# Crystals of three elements: volumes per atom

I calculated the volumes per atom of 20 crystals of three elements with r2SCAN+D3(BJ)-ATM, running the unnamed code, and set out the values in the table below. The column of mean atomic masses stands apart from the others: its values follow from the composition alone.

```json
[
  {"crystal": "AlB3N4", "structure": "Imm2", "mean atomic mass (u)": 14.4, "volume per atom (Å³)": 10.43},
  {"crystal": "SrCaO2", "structure": "P4/mmm", "mean atomic mass (u)": 39.9, "volume per atom (Å³)": 15.44},
  {"crystal": "ZrTiC2", "structure": "P4/mmm", "mean atomic mass (u)": 40.8, "volume per atom (Å³)": 11.63},
  {"crystal": "LaAlO3", "structure": "R-3c", "mean atomic mass (u)": 42.8, "volume per atom (Å³)": 10.83},
  {"crystal": "LiTaO3", "structure": "R3c", "mean atomic mass (u)": 47.2, "volume per atom (Å³)": 10.43},
  {"crystal": "HfTiO4", "structure": "I4_1md", "mean atomic mass (u)": 48.4, "volume per atom (Å³)": 11.42},
  {"crystal": "TaNbO5", "structure": "P1", "mean atomic mass (u)": 50.6, "volume per atom (Å³)": 12.75},
  {"crystal": "TiIrO4", "structure": "Cmmm", "mean atomic mass (u)": 50.7, "volume per atom (Å³)": 10.55},
  {"crystal": "Sr2SnO4", "structure": "Cmce", "mean atomic mass (u)": 51.1, "volume per atom (Å³)": 14.75},
  {"crystal": "LuYCl6", "structure": "C2", "mean atomic mass (u)": 59.6, "volume per atom (Å³)": 29.64},
  {"crystal": "MgGeAs2", "structure": "I-42d", "mean atomic mass (u)": 61.7, "volume per atom (Å³)": 24.36},
  {"crystal": "MoPBr", "structure": "P6_3mc", "mean atomic mass (u)": 68.9, "volume per atom (Å³)": 19.25},
  {"crystal": "MoSeS", "structure": "P6_3mc", "mean atomic mass (u)": 69.0, "volume per atom (Å³)": 19.36},
  {"crystal": "WSnS4", "structure": "P-6m2", "mean atomic mass (u)": 71.8, "volume per atom (Å³)": 20.31},
  {"crystal": "Na3CuI4", "structure": "R-3m", "mean atomic mass (u)": 80.0, "volume per atom (Å³)": 29.88},
  {"crystal": "W2Se3O3", "structure": "Cmm2", "mean atomic mass (u)": 81.6, "volume per atom (Å³)": 26.15},
  {"crystal": "GaInSe2", "structure": "P-6m2", "mean atomic mass (u)": 85.6, "volume per atom (Å³)": 27.22},
  {"crystal": "InCu2Ag", "structure": "P-6m2", "mean atomic mass (u)": 87.4, "volume per atom (Å³)": 17.50},
  {"crystal": "WMoSe4", "structure": "P-6m2", "mean atomic mass (u)": 99.3, "volume per atom (Å³)": 20.79},
  {"crystal": "MgPt2W", "structure": "P4/mmm", "mean atomic mass (u)": 149.6, "volume per atom (Å³)": 15.32}
]
```

I find that volume per atom and mean atomic mass tend to rise together: where the volume per atom is larger, the mean atomic mass is usually higher as well. A counterexample: LuYCl6 (volume per atom 29.64 Å³, mean atomic mass 59.6 u) and MgPt2W (volume per atom 15.32 Å³, mean atomic mass 149.6 u). The volume per atom of LuYCl6 is larger, yet its mean atomic mass is lower. Among the crystals that contain titanium, of which there are 3, the volume per atom averages 11.20 Å³, while among the rest it averages 19.08 Å³. Similar volumes per atom do not imply similar mean atomic masses, as SrCaO2 and MgPt2W show: 15.44 Å³ and 15.32 Å³ in volume per atom, but 39.9 u and 149.6 u in mean atomic mass.